Each row holds one of 10 crystals of three elements. The columns give band gap, elastic constant C12 and mean nearest-neighbour distance. The values come from calculations with TPSS in VASP 6.6.1.

```
crystal          structure  band gap (eV)  C12 (GPa)  mean nearest-neighbour distance (Å)
LiRuN               P6_3mc           0.29        201                               2.0745
V4CN3                Pm-3m           0.00        176                               2.0609
YGaN2                 R-3m           1.53        141                               2.2671
PbTiO3    cubic perovskite           1.64        119                               2.1331
TaFeSb        half-Heusler           0.90        107                               2.5606
HfPbO3    cubic perovskite           2.47         89                               2.2345
MgAgSn        half-Heusler           0.00         50                               2.8148
Al4SbAs3             P-43m           0.83         48                               2.5122
NaLiCl2             P4/mmm           5.72         17                               2.7151
KPbF3     cubic perovskite           3.13         16                               2.6125
```

The elastic constant C12 and the mean nearest-neighbour distance tend to move in opposite directions in this table. The tendency fails for MgAgSn and KPbF3. The elastic constant C12 is 50 GPa for MgAgSn and 16 GPa for KPbF3. The mean nearest-neighbour distance is 2.8148 Å for MgAgSn and 2.6125 Å for KPbF3, so that of MgAgSn is larger. In the table, 3 crystals contain nitrogen. Their mean elastic constant C12 is 173 GPa, against 64 GPa for the rest. The elastic constant C12 ranges from 16 GPa for KPbF3 to 201 GPa for LiRuN.